**A table of outward shift of the neighbours, defect formation energy and maximum shift of a host atom for point defects in crystals that contain phosphorus**

We look at 8 point defects in crystals that contain phosphorus in this table. The columns hold the outward shift of the neighbours, defect formation energy and maximum shift of a host atom. Every value was calculated with UPET 0.3.1 using PET-OMAD-S+D3(BJ).

```json
[
  {"crystal": "AlGaInP3", "crystal structure": "Imm2", "defect": "In-on-Ga antisite, cell of 30 atoms", "mean outward shift of neighbours (Å)": 0.150, "defect formation energy (eV)": 0.435, "max. shift of a host atom (Å)": 0.16},
  {"crystal": "AlGa6P4N3", "crystal structure": "R3m", "defect": "Al-on-Ga antisite (site 2 of 6), cell of 42 atoms", "mean outward shift of neighbours (Å)": 0.008, "defect formation energy (eV)": -0.199, "max. shift of a host atom (Å)": 0.03},
  {"crystal": "Al4SbP3", "crystal structure": "Cm", "defect": "P-on-Al antisite (site 4 of 4), cell of 32 atoms", "mean outward shift of neighbours (Å)": -0.047, "defect formation energy (eV)": 2.689, "max. shift of a host atom (Å)": 0.06},
  {"crystal": "TaNbP2", "crystal structure": "Pc", "defect": "Ta vacancy, cell of 31 atoms", "mean outward shift of neighbours (Å)": -0.061, "defect formation energy (eV)": 4.253, "max. shift of a host atom (Å)": 0.09},
  {"crystal": "In2AsP", "crystal structure": "Pmm2", "defect": "As-on-In antisite (site 4 of 6), cell of 24 atoms", "mean outward shift of neighbours (Å)": -0.067, "defect formation energy (eV)": 1.767, "max. shift of a host atom (Å)": 0.07},
  {"crystal": "CuP2", "crystal structure": "P2_1/c", "defect": "P vacancy (5-fold site), cell of 23 atoms", "mean outward shift of neighbours (Å)": -0.148, "defect formation energy (eV)": 2.405, "max. shift of a host atom (Å)": 1.00},
  {"crystal": "Ga4As3P", "crystal structure": "Amm2", "defect": "As vacancy (site 1 of 2), −1.5% biaxial strain in the (001) plane, cell of 47 atoms", "mean outward shift of neighbours (Å)": -0.367, "defect formation energy (eV)": 2.765, "max. shift of a host atom (Å)": 0.50},
  {"crystal": "In3SbP2", "crystal structure": "I-4m2", "defect": "P vacancy, cell of 29 atoms", "mean outward shift of neighbours (Å)": -0.377, "defect formation energy (eV)": 2.121, "max. shift of a host atom (Å)": 0.65}
]
```

Now compare maximum shift of a host atom and outward shift of the neighbours. Crystals with a larger maximum shift of a host atom mostly have a smaller outward shift of the neighbours. This is a tendency, not a strict rule. The trend does not hold for every pair. Compare the In-on-Ga antisite in AlGaInP3 with the P-on-Al antisite in Al4SbP3. The maximum shift of a host atom of the In-on-Ga antisite in AlGaInP3 is 0.16 Å, that of the P-on-Al antisite in Al4SbP3 is 0.06 Å. But the outward shift of the neighbours of the In-on-Ga antisite in AlGaInP3 is larger, at 0.150 Å against -0.047 Å. Which crystal has the largest outward shift of the neighbours? It is the In-on-Ga antisite in AlGaInP3, at 0.150 Å. The smallest belongs to the P vacancy in In3SbP2, at -0.377 Å. Split the table in two. The 3 crystals that contain aluminium have a mean outward shift of the neighbours of 0.037 Å. The others have a mean of -0.204 Å.

The defect energies refer to exchange of atoms with the pure elements. The defects themselves are neutral.